Crystals that contain iodine: calculated minimum direct gap and density

We calculated the minimum direct gap and density of 10 crystals that contain iodine with PBEsol in VASP 6.6.1, and the table collects the results.

| crystal | minimum direct gap (eV) | density (g/cm³) |
|---|---|---|
| Cs2HgI4 (P2_1) | 1.946 | 4.861 |
| ScSnSe2I (I-4m2) | 0.537 | 4.581 |
| Ca2MgHgI2N2 (Cmm2) | 0.813 | 4.746 |
| Na2AgI3 (P-3m1) | 2.355 | 4.833 |
| NaInI2O6 (Pc) | 1.105 | 3.769 |
| TlPbI2Br (P4/mmm) | 1.090 | 5.541 |
| CsAsI4 (Cmmm) | 1.017 | 4.099 |
| Rb2SrSnIBr5 (Pmmm) | 1.139 | 3.636 |
| LiI (CsCl type) | 2.155 | 4.018 |
| InI (zinc blende) | 2.092 | 3.520 |

Sorting the crystals by minimum direct gap gives no clear pattern in their density. NaInI2O6 and TlPbI2Br show that a similar minimum direct gap need not mean a similar density. The minimum direct gaps are 1.105 eV and 1.090 eV, the densities 3.769 g/cm³ and 5.541 g/cm³. Among these crystals, InI has the lowest density, 3.520 g/cm³, while that of TlPbI2Br is highest, 5.541 g/cm³.